Crystals that contain arsenic, computed Young's modulus, transverse speed of sound and longitudinal speed of sound

The table holds calculated Young's modulus, transverse speed of sound and longitudinal speed of sound of 9 crystals that contain arsenic. Method: PET-OMat-S. Program: UPET.

```
crystal,Young's modulus (GPa),transverse speed of sound (km/s),longitudinal speed of sound (km/s)
Al4In4AsN7 (P3m1),144,3.24,6.13
Al8SbAs7 (Pmm2),95,3.21,5.59
Mg2Si2As3P (C2),76,3.02,5.57
Al8BiAs7 (Pmm2),93,3.05,5.29
Co2Cu2AsP (P4mm),72,1.79,4.90
GaIn5As2P4 (P1),79,2.55,4.52
GaIn5As3P3 (P31m),74,2.43,4.34
Cd2GeSnAs4 (Aem2),57,2.04,3.77
Ba4MgZnAs4 (I222),46,1.91,3.50
```

Al4In4AsN7 has the highest transverse speed of sound in the table, 3.24 km/s. The lowest transverse speed of sound belongs to Co2Cu2AsP, with 1.79 km/s. Where the Young's modulus is higher, the transverse speed of sound is mostly higher too. Compare Co2Cu2AsP and Cd2GeSnAs4. For Co2Cu2AsP, the Young's modulus is 72 GPa, for Cd2GeSnAs4 it is 57 GPa. So the Young's modulus of Co2Cu2AsP is higher. But the transverse speed of sound of Co2Cu2AsP, 1.79 km/s, is lower than that of Cd2GeSnAs4, 2.04 km/s. 3 crystals contain aluminium. Their mean transverse speed of sound is 3.17 km/s. For the others it is 2.29 km/s.